## Results for point defects in crystals that contain arsenic: distance to the site's neighbours and change in volume per atom

For 11 point defects in crystals that contain arsenic, we calculated the distance to the site's neighbours and change in volume per atom with LDA, using Quantum ESPRESSO 7.5. The results are collected in the following table.

```
crystal,crystal structure,defect,mean distance to neighbours (Å),change in volume (%)
B2SbAs,R3m,14.3% S,2.0563,-0.882
NiAs2,Pnnm,25% Mn,2.3020,-1.862
Ga4AsN3,P3m1,"Ge-doped, cell of 32 atoms",2.3264,-0.609
TiAsCl,P3m1,"25% S, −1% biaxial strain in the (0001) plane",2.3924,-1.836
GaInSbAs,R3m,"25% Zn, +1.5% biaxial strain in the (0001) plane",2.5551,0.022
Ga2SbAs,P-4m2,"25% Sn, +2.4% biaxial strain in the (001) plane",2.5795,0.003
In3As2N,P3m1,25% Ge,2.6042,-0.741
AlGa2AsP2,P3m1,"Pb-doped, cell of 24 atoms",2.6520,3.539
As,R-3m,"12.5% Pb, +2.4% biaxial strain in the (0001) plane",2.7547,6.861
In6SbAs2P3,P31m,16.7% Pb,2.7555,3.504
In2Pt10AsP,Pmmm,10% Ga,2.7893,1.142
```

The change in volume per atom is largest for As with 12.5% Pb (6.861 %) and smallest for NiAs2 with 25% Mn (-1.862 %). In most cases, the crystal with the larger distance to the site's neighbours also has the larger change in volume per atom.

In3As2N with 25% Ge and GaInSbAs with 25% Zn go against this tendency. With a distance to the site's neighbours of 2.6042 Å, In3As2N with 25% Ge is above GaInSbAs with 25% Zn (2.5551 Å), while the change in volume per atom of In3As2N with 25% Ge, -0.741 %, is smaller than that of GaInSbAs with 25% Zn, 0.022 %. A further case that runs against the tendency: In2Pt10AsP with 10% Ga has a larger distance to the site's neighbours than Pb-doped AlGa2AsP2 (2.7893 Å and 2.6520 Å), and still its change in volume per atom is smaller, at 1.142 % compared with 3.539 % for Pb-doped AlGa2AsP2. If you take only the 3 crystals that contain phosphorus, the mean change in volume per atom is 2.728 %, compared with 0.119 % for the rest.